Data brief on films with (001) faces: electron affinity and ionisation energy

This brief covers 9 films with (001) faces. The electron affinity and ionisation energy in the table come from my revTPSS calculations in VASP 6.6.1. Structures had been relaxed with PBEsol prior to these runs.

| crystal | crystal structure | film | electron affinity (eV) | ionisation energy (eV) |
|---|---|---|---|---|
| Na3AlP2(001) | Ibam | 4.5 Å | 1.89 | 2.81 |
| Ba2HfO4(001) | I4/mmm | 13.3 Å | 0.73 | 3.71 |
| ZnP2(001) | – | 14 Å, P at the surface | 3.47 | 5.03 |
| HfO2(001) | rutile | 8.0 Å | 1.73 | 5.17 |
| LiAlO2(001) | P4_12_12 | 14.1 Å | 2.26 | 6.32 |
| SnO2(001) | rutile | 8.0 Å | 5.70 | 6.42 |
| ZrHfO4(001) | P2_1/c | 5.4 Å | 2.89 | 6.73 |
| NaClO3(001) | P2_1/m | 6.2 Å | 1.09 | 6.78 |
| LiCl(001) | rock salt | 10.1 Å | 0.91 | 7.13 |

There is no evident trend connecting the ionisation energy with the electron affinity in these data.